Results for crystals of two elements: Drude plasma energy and formation energy

So far I have finished 10 crystals of two elements. The table shows their Drude plasma energy and formation energy, all calculated with LDA in VASP 6.6.1.

```
crystal  structure  Drude plasma energy (eV)  formation energy (eV/atom)
MoP        WC type                       5.6                      -0.772
AlCo     CsCl type                       4.2                      -0.693
MoSi2       I4/mmm                       2.4                      -0.582
WSi2        I4/mmm                       2.8                      -0.434
TiAl     CsCl type                       4.3                      -0.281
CuSn     NiAs type                       8.4                      -0.066
RhIr          R-3m                      10.0                      -0.022
NbRe2    CdI2 type                       8.4                       0.007
PtIr          R-3m                       8.6                       0.083
AuIr     CsCl type                       7.5                       0.602
```

I find the highest Drude plasma energy for RhIr, at 10.0 eV, and the lowest Drude plasma energy for MoSi2, at 2.4 eV. As far as I can see, the Drude plasma energy tends to follow the formation energy: where the formation energy is higher, the Drude plasma energy is usually higher too.

I note an exception in WSi2 compared with MoP: its formation energy is higher (-0.434 eV/atom versus -0.772 eV/atom), while its Drude plasma energy is lower (2.8 eV versus 5.6 eV). The mean Drude plasma energy differs between the two groups, at 8.7 eV for the 3 crystals that contain iridium and 5.2 eV for all others.